## Calculated values of lattice parameter a, elastic constant C11, elastic constant C13 and elastic constant C12 for a set of crystals of space group R3 that contain oxygen

We ran SevenNet-l3i5+D3(BJ) calculations in SevenNet 0.13.0 for 13 crystals of space group R3 that contain oxygen, and the table shows the resulting lattice parameter a, elastic constant C11, elastic constant C13 and elastic constant C12.

| crystal | a (Å) | C11 (GPa) | C13 (GPa) | C12 (GPa) |
|---|---|---|---|---|
| KLiTa2O6 | 5.542 | 167 | 42.60 | 19 |
| Sc3SbO6 | 5.507 | 216 | 75.55 | 119 |
| MgHf2CdO6 | 5.436 | 274 | 84.38 | 145 |
| AlIn3O6 | 5.362 | 306 | 106.07 | 151 |
| HfZn2PbO6 | 5.390 | 256 | 106.51 | 132 |
| Al3InO6 | 4.977 | 395 | 110.12 | 162 |
| LiNbAgSbO6 | 5.377 | 252 | 110.82 | 92 |
| Al2GaInO6 | 5.041 | 370 | 113.14 | 167 |
| HfZn2SnO6 | 5.316 | 292 | 118.19 | 142 |
| Zn2SiSnO6 | 5.107 | 377 | 128.75 | 168 |
| HfTiZn2O6 | 5.212 | 307 | 133.16 | 161 |
| HfZn2GeO6 | 5.180 | 341 | 133.72 | 161 |
| HfZn2SiO6 | 5.090 | 390 | 145.50 | 175 |

Of all entries, Al3InO6 has the smallest lattice parameter a and KLiTa2O6 the largest, at 4.977 Å and 5.542 Å respectively. As a rule of thumb for this set, the higher the elastic constant C11, the smaller the lattice parameter a, with some exceptions. One exception is MgHf2CdO6. Its elastic constant C11 is higher than that of LiNbAgSbO6 (274 GPa against 252 GPa), yet its lattice parameter a is larger (5.436 Å against 5.377 Å).